Calculated volume per atom and density of elemental crystals

The table below lists the volume per atom and density of 8 elemental crystals, which I calculated with PBE+D3(BJ) in VASP.

| crystal | volume per atom (Å³) | density (g/cm³) |
|---|---|---|
| F (Cmce) | 16.1 | 2.0 |
| Be (hcp) | 7.4 | 2.0 |
| Cs (P6_3/mmc) | 107.6 | 2.1 |
| C (Fmmm) | 8.8 | 2.3 |
| O (Fmmm) | 11.4 | 2.3 |
| P (Imma) | 14.3 | 3.6 |
| Br (Cmce) | 31.2 | 4.3 |
| Re (P6_3/mmc) | 14.7 | 21.1 |

Within this set, the density and the volume per atom vary without any evident connection. To convert, I divide the mean atomic mass, in u, by the volume per atom, in Å³, and multiply by 1.6605. The result is the density in g/cm³.